The following values of the density, formation energy and mean nearest-neighbour distance refer to 13 crystals that contain titanium and were obtained from r2SCAN calculations performed with the unnamed plane-wave code.

| crystal | structure | density (g/cm³) | formation energy (eV/atom) | mean nearest-neighbour distance (Å) |
|---|---|---|---|---|
| ScTi3Al12 | P4mm | 3.330 | -0.445 | 2.765 |
| Ti3TaMn4 | Fmmm | 8.502 | -0.092 | 2.577 |
| Ti3NbMn4 | Fmmm | 7.125 | -0.062 | 2.575 |
| ZrTi2VSi8 | Amm2 | 4.412 | -0.477 | 2.493 |
| Ti3Mo3Si4 | Amm2 | 6.188 | -0.630 | 2.472 |
| Ti2FeSe2S2 | C2/m | 5.392 | -1.104 | 2.395 |
| Zr2Ti2NbWN6 | P3m1 | 8.322 | -1.436 | 2.176 |
| Ti3SnPb2O9 | P-3m1 | 7.492 | -2.463 | 2.122 |
| SrCaTi4Pb2O12 | I4/mmm | 6.438 | -2.971 | 2.105 |
| Ti2RuMoN2 | Imm2 | 7.663 | -0.868 | 2.075 |
| Ti2BC | P2_1/m | 4.674 | -0.879 | 2.015 |
| Zr2TiGeO8 | Cmm2 | 5.266 | -3.067 | 1.951 |
| HfTi3O8 | P-4m2 | 6.138 | -3.309 | 1.929 |

The highest formation energy in the table belongs to Ti3NbMn4 (-0.062 eV/atom), the lowest to HfTi3O8 (-3.309 eV/atom). Taken as a whole, the data suggest that a higher formation energy is usually accompanied by a larger mean nearest-neighbour distance. Ti2RuMoN2 and Zr2Ti2NbWN6 illustrate that the relation is not strict: Ti2RuMoN2 has the higher formation energy of the two (-0.868 eV/atom against -1.436 eV/atom), yet the smaller mean nearest-neighbour distance (2.075 Å against 2.176 Å). A mean formation energy of -2.953 eV/atom is found for the 4 entries that contain oxygen, compared with -0.666 eV/atom for the rest of the table.